Table of electron affinity, band gap and ionisation energy for films that contain boron

Below are 10 films that contain boron. For each, the electron affinity, band gap and ionisation energy were calculated with LDA, using VASP 6.6.1. The crystal structures had been relaxed beforehand with PBE.

```
crystal,crystal structure,film,electron affinity (eV),band gap (eV),ionisation energy (eV)
B7As2P5(110),–,"11 Å, As at the surface",5.22,0.250,5.47
B2PN(11-20),R3m,7.3 Å,5.11,0.148,5.26
B7P5N2(110),–,"11 Å, N at the surface",4.92,0.317,5.24
AlBAs2(110),C2/m,3.5 Å,4.84,0.223,5.06
BP(10-10),wurtzite,16.6 Å,4.71,0.407,5.12
BN(110),zinc blende,7.7 Å,4.57,2.320,6.89
LiGeBO4(100),I-4,11.4 Å,4.21,3.314,7.52
AlB2N3(100),Imm2,6.8 Å,3.67,2.153,5.83
AlBN2(11-20),P3m1,8.6 Å,2.75,2.677,5.43
Ca3BN3(110),P4/mmm,10.1 Å,2.42,0.720,3.14
```

At the top of the range lies LiGeBO4(100), with a band gap of 3.314 eV. At the bottom lies B2PN(11-20), with 0.148 eV. Crystals with a larger band gap tend to have a smaller electron affinity. The rule is not strict.

LiGeBO4(100) is an exception. Its band gap is larger than that of Ca3BN3(110) (3.314 eV against 0.720 eV). Yet its electron affinity, 4.21 eV, is larger than that of Ca3BN3(110), 2.42 eV. On average, the band gap is 0.280 eV for the 4 crystals that contain phosphorus, and 1.901 eV for the rest.